### Computed effective electron mass, volume per atom and minimum direct gap for crystals of three elements

Calculations with RPBE in VASP 6.6.1 provided the effective electron mass, volume per atom and minimum direct gap of 10 crystals of three elements, which are listed in the table below.

```
crystal  structure  electron mass (mₑ)  volume per atom (Å³)  minimum direct gap (eV)
Ti2N2O      Cmc2_1                 1.0                 17.08                     2.09
SnC2O6        C222                 0.6                 12.59                     2.04
Al4As3P       Pmm2                 0.3                 23.30                     1.56
AlBP2         P3m1                 0.3                 16.43                     1.18
B2SbAs         R3m                 0.3                 16.53                     1.18
ZrSiC2        P3m1                 0.6                 13.67                     0.85
B2PN          P3m1                 0.4                  9.00                     0.85
Si2PbN4      I-42d                 0.2                 12.34                     0.78
B2PN         P-4m2                 0.3                  8.92                     0.52
Zn2TeSe       P3m1                 0.1                 27.69                     0.49
```

Among these crystals, Ti2N2O has the largest minimum direct gap, at 2.09 eV, and Zn2TeSe the smallest, at 0.49 eV. A crystal with a larger minimum direct gap usually also has a larger effective electron mass, with some exceptions. Al4As3P and ZrSiC2 run against this tendency. Al4As3P has the larger minimum direct gap of the two (1.56 eV and 0.85 eV), while its effective electron mass is smaller (0.3 mₑ and 0.6 mₑ).